# Computed minimum direct gaps for crystals that contain selenium

Calculated with G0W0@PBE in VASP 6.6.1, the minimum direct gaps of 11 crystals that contain selenium are summarized in the following table. The crystal structures used here had previously been relaxed with r2SCAN+rVV10. Only the mean atomic mass is derived from the formula, not from the calculations.

| crystal | minimum direct gap (eV) | mean atomic mass (u) |
|---|---|---|
| Se2C (Pa-3) | 4.38 | 56.7 |
| Ga2SeS (P-6m2) | 2.23 | 62.6 |
| Ge4Te2SeS (Pm) | 1.00 | 82.1 |
| Sn4Se3S (Pm) | 1.24 | 93.0 |
| Mo2Te2SeS (P3m1) | 1.33 | 93.0 |
| GeSn3Se4 (Pm) | 1.24 | 93.1 |
| MoTeSe (P6_3mc) | 1.54 | 100.8 |
| WMoTeSe3 (Cm) | 1.53 | 107.4 |
| ScGeBi3Se7 (P3m1) | 0.96 | 108.1 |
| Pb2SeS (P4/nmm) | 0.57 | 131.4 |
| PbSe (rock salt) | 0.67 | 143.1 |

Of all entries, Se2C has the largest minimum direct gap (4.38 eV) and Pb2SeS the smallest (0.57 eV). With few exceptions, the mean atomic mass is lower where the minimum direct gap is larger. Exceptions do occur. MoTeSe has a larger minimum direct gap than Ge4Te2SeS (1.54 eV against 1.00 eV), yet its mean atomic mass is higher (100.8 u against 82.1 u). Nor does the tendency hold for WMoTeSe3 and Sn4Se3S. Here the minimum direct gap of WMoTeSe3, 1.53 eV, is larger than the 1.24 eV of Sn4Se3S, but the corresponding mean atomic mass values are 107.4 u and 93.0 u, so the mean atomic mass of WMoTeSe3 is higher.

Whether each of these crystals can actually be made is not established by such calculations. Some are known only on paper.